## Table: density of states near the Fermi level and work function, films that contain silver

For each of 15 films that contain silver, the density of states near the Fermi level and work function were calculated with HSE06, using the unnamed plane-wave code, and are entered in the table. Structures were relaxed beforehand with r2SCAN.

```
crystal,crystal structure,film,DOS within 0.2 eV of the Fermi level (states/eV per atom),work function (eV)
BaAg2Ge2(100),I4/mmm,4.6 Å,0.565,3.321
Sc5NiAg4(110),P4/mmm,9.3 Å,0.725,3.455
BaMgAgGe2(100),I-4m2,6.8 Å,0.388,3.512
ZrAg5(110),P4/mmm,8.3 Å,0.486,3.816
In2Ag(100),I4/mcm,13.6 Å,0.390,4.015
Ag8Au(110),I4/mmm,18.2 Å,0.218,4.126
AgPtBi2(10-10),P-3m1,11.5 Å,0.336,4.135
Cu2Ag3(101),P4/nmm,11.2 Å,0.248,4.147
AlAg8(100),I4/mmm,8.5 Å,0.269,4.149
TiAlAg2(110),P4/mmm,8.4 Å,0.389,4.188
Ti4Al5Ag(110),P4/mmm,8.0 Å,0.591,4.217
AgSnBi(11-20),R-3m,9.0 Å,0.349,4.452
Ag2Pd7(10-11),P-31m,10.6 Å,0.801,4.737
CrAg2O2(10-10),P-3m1,7.6 Å,0.134,4.824
Ag4TeSe5(110),I4/m,12.3 Å,0.419,5.097
```

Sorting by density of states near the Fermi level does not put the work function in any recognisable order.